For 15 crystals of two elements, the minimum direct gap and longitudinal speed of sound were calculated with vdW-DF-C09 in SIESTA 5.4.2 and are given in the table.

```
crystal     structure  minimum direct gap (eV)  longitudinal speed of sound (km/s)
SrH2             Pnma                      3.8                               4.686
Li2Se    antifluorite                      3.4                               4.753
BP           wurtzite                      2.7                              11.325
AlP          wurtzite                      2.4                               7.787
K2Se     antifluorite                      2.4                               3.542
TiO2             Pa-3                      1.8                               9.467
Mg3P2           P-3m1                      1.7                               6.801
WO3         ReO3 type                      1.6                               7.791
GaP          wurtzite                      1.3                               5.975
WO3            P6/mmm                      1.3                               7.296
WO3              Cmcm                      1.2                               6.262
ZnO       zinc blende                      0.8                               5.614
CdSb2          Pna2_1                      0.7                               3.333
InP          wurtzite                      0.6                               4.722
WO3            P4/nmm                      0.4                               6.845
```

Of all entries, BP has the highest longitudinal speed of sound, at 11.325 km/s, and CdSb2 the lowest, at 3.333 km/s. In this table, longitudinal speed of sound and minimum direct gap show no clear relation. The longitudinal speed of sound hardly separates Li2Se (4.753 km/s) from InP (4.722 km/s). Their minimum direct gap does: 3.4 eV against 0.6 eV. In the series BP 11.325 km/s, AlP 7.787 km/s, GaP 5.975 km/s, InP 4.722 km/s, the longitudinal speed of sound decreases at every step down the group.